Computed net spin moments per atom of crystals that contain palladium

The values in the table were obtained from PBEsol calculations in VASP and cover the net spin moments per atom of 11 crystals that contain palladium. The calculations started from crystal structures that had been relaxed with PBE. The mean atomic mass was taken from the chemical formula and was not calculated.

```
crystal              mean atomic mass (u)  net moment per atom (μB)
Mn2FePd9 (P4/mmm)                   93.63                     1.117
Ni2PdPt (Pmmm)                     104.72                     0.543
Fe2Co2Ni2PdPt (R3m)                 81.06                     1.383
MnFePd (I4mm)                       72.40                     0.000
Co3PdSiGe (Pmma)                    63.99                     0.229
Ni5Pd3 (I4/mmm)                     76.59                     0.582
Fe3Pd (Cu3Au type)                  68.49                     2.127
CrFePd2P2 (P-62m)                   63.77                     0.829
FeNi3PdPt3 (P-4m2)                 115.45                     0.796
Fe5CoPd3Rh (P4mm)                   76.03                     1.789
Fe4NiPd3Pt4 (P1)                   115.14                     1.254
```

The mean atomic mass did not follow the net spin moment per atom in any clear way across these crystals. In this set, the net spin moment per atom was largest for Fe3Pd, with 2.127 μB, and smallest for MnFePd, with 0.000 μB. Among the crystals in the table, 8 contain iron. Their mean net spin moment per atom came to 1.162 μB, while the remaining crystals averaged 0.451 μB.

It should be kept in mind that calculations of this kind do not establish that every crystal here can be made. Some are known only on paper.